Table of band gap and mean nearest-neighbour distance for crystals that contain gallium

The table lists the band gap and mean nearest-neighbour distance of 8 crystals that contain gallium. All values were calculated with MS2 in GPAW.

```
crystal,structure,band gap (eV),mean nearest-neighbour distance (Å)
GaAlSb2,P-4m2,0.767,2.65
Al2Ga3InP3N3,P31m,0.000,2.10
GaP,WC type,0.000,2.59
LiGaC,half-Heusler,1.039,2.16
Ga3SbAs2,I-4m2,0.420,2.51
Ga4C,P-43m,0.000,2.06
GaInAsP,Pmm2,0.684,2.46
GaPd,CsCl type,0.000,2.65
```

Knowing the mean nearest-neighbour distance of a crystal in this table says little about its band gap.